## Worked example: mean nearest-neighbour distance and surface energy of films with (001) faces

We start with a table of 9 films with (001) faces. Its columns show the mean nearest-neighbour distance and surface energy, each calculated with SevenNet 0.13.0 at the SevenNet-0 level.

\begin{tabular}{lrrrr}
\hline
crystal & crystal structure & film & mean nearest-neighbour distance (Å) & surface energy (J/m²) \\
\hline
Co4Ni(001) & Immm & 18.3 Å & 2.455 & 2.180 \\
Co(001) & fcc & 3.5 Å & 2.417 & 2.153 \\
TiSi2(001) & Fddd & 4.3 Å & 2.544 & 1.383 \\
GeO2(001) & P4\_12\_12 & 9.1 Å & 1.732 & 1.352 \\
ZrHfO4(001) & P2\_1/c & 8.0 Å & 2.028 & 1.291 \\
Pd(001) & fcc & 7.8 Å & 2.721 & 1.267 \\
MgTi2O5(001) & Cmcm & 10.0 Å & 1.854 & 1.022 \\
GaN(001) & rock salt & 10.6 Å & 2.098 & 0.579 \\
Cd(001) & fcc & 11.3 Å & 3.170 & 0.377 \\
\hline
\end{tabular}

Knowing the mean nearest-neighbour distance of a crystal in this table tells us little about its surface energy.